### Calculated effective hole mass and electron affinity of single layers

This table covers 6 single layers. Their effective hole mass and electron affinity were calculated with LAK using VASP 6.6.1. The geometries used here come from an earlier relaxation with PBE.

```
crystal	hole mass (mₑ)	electron affinity (eV)
ZrHf2TiS8	0.3	5.6
BiSbSe3	1.2	4.7
Bi3Sb3Se8S	1.1	4.7
B2PN	0.3	2.9
BiSbSeS2	1.4	4.8
ZrTiPt2S8	0.7	5.4
```

ZrHf2TiS8 shows the largest electron affinity in the table (5.6 eV), while B2PN shows the smallest (2.9 eV). Across these crystals, electron affinities and effective hole masses vary without evident connection.